**Maximum shift of a host atom and gap between filled and empty levels of zirconium vacancies**

The maximum shift of a host atom and gap between filled and empty levels of 13 zirconium vacancies were computed at the PBEsol level with the unnamed code. The table below collects the results.

\begin{tabular}{lrrrr}
\hline
crystal & crystal structure & defect & max. shift of a host atom (Å) & gap between filled and empty levels (eV) \\
\hline
ZrPI & – & Zr vacancy, sheet, cell of 35 atoms & 1.89 & 0.354 \\
BaZrS3 & Pnma & Zr vacancy, cell of 39 atoms & 1.89 & 0.742 \\
ZrSeS & – & Zr vacancy (next to 2 S and 4 Se), sheet, cell of 35 atoms & 0.78 & 0.715 \\
ZrO2 & P2\_1/c & Zr vacancy, cell of 23 atoms & 0.76 & 0.000 \\
Ce2ZrS6 & P-3m1 & Zr vacancy, cell of 35 atoms & 0.68 & 0.000 \\
Sr2ZrTiO6 & I4/m & Zr vacancy, cell of 39 atoms & 0.62 & 0.000 \\
ZrHfTeS3 & – & Zr vacancy, sheet, cell of 35 atoms & 0.38 & 0.000 \\
ZrHfO4 & I-4m2 & Zr vacancy, cell of 29 atoms & 0.27 & 0.228 \\
ZrHfSi2O8 & I-4m2 & Zr vacancy, cell of 47 atoms & 0.25 & 0.000 \\
ScZrAgSe4 & Imma & Zr vacancy, cell of 27 atoms & 0.25 & 0.000 \\
ScZrAgS4 & Imma & Zr vacancy, cell of 27 atoms & 0.19 & 0.000 \\
Ba4Zr3SnO12 & P4/mmm & Zr vacancy (site 1 of 2), cell of 39 atoms & 0.16 & 0.000 \\
Zr2SN2 & P6\_3/mmc & Zr vacancy, cell of 39 atoms & 0.15 & 0.000 \\
\hline
\end{tabular}

Crystals with a larger gap between filled and empty levels mostly had a larger maximum shift of a host atom as well. The Zr vacancy in ZrHfO4 and the Zr vacancy in ZrO2 did not follow this tendency. The Zr vacancy in ZrHfO4 had the larger gap between filled and empty levels of the two (0.228 eV against 0.000 eV), but its maximum shift of a host atom of 0.27 Å was smaller than the 0.76 Å of the Zr vacancy in ZrO2.